The table below lists the elastic constant C44 and linear thermal expansion coefficient at 300 K of 8 crystals that contain potassium, all calculated with PBEsol in Quantum ESPRESSO.

```json
[
  {"crystal": "KMgH3 (cubic perovskite)", "C44 (GPa)": 39.23, "linear thermal expansion at 300 K (×10⁻⁶/K)": 18.36},
  {"crystal": "KYTe2 (R-3m)", "C44 (GPa)": 20.61, "linear thermal expansion at 300 K (×10⁻⁶/K)": 17.60},
  {"crystal": "KLaS2 (R-3m)", "C44 (GPa)": 22.44, "linear thermal expansion at 300 K (×10⁻⁶/K)": 15.61},
  {"crystal": "KYSe2 (R-3m)", "C44 (GPa)": 24.88, "linear thermal expansion at 300 K (×10⁻⁶/K)": 16.71},
  {"crystal": "KHgAs (P6_3/mmc)", "C44 (GPa)": 11.69, "linear thermal expansion at 300 K (×10⁻⁶/K)": 25.03},
  {"crystal": "K2Pt (antifluorite)", "C44 (GPa)": 6.71, "linear thermal expansion at 300 K (×10⁻⁶/K)": 25.99},
  {"crystal": "KLaTe2 (R-3m)", "C44 (GPa)": 17.72, "linear thermal expansion at 300 K (×10⁻⁶/K)": 18.12},
  {"crystal": "KZnAs (P6_3/mmc)", "C44 (GPa)": 15.73, "linear thermal expansion at 300 K (×10⁻⁶/K)": 20.53}
]
```

If you plot the elastic constant C44 against the linear thermal expansion coefficient at 300 K, most points follow a falling trend, so a larger linear thermal expansion coefficient at 300 K usually means a lower elastic constant C44. Contrary to this tendency, KMgH3 has a larger linear thermal expansion coefficient at 300 K than KYTe2 (18.36 ×10⁻⁶/K against 17.60 ×10⁻⁶/K), while its elastic constant C44 is higher (39.23 GPa against 20.61 GPa).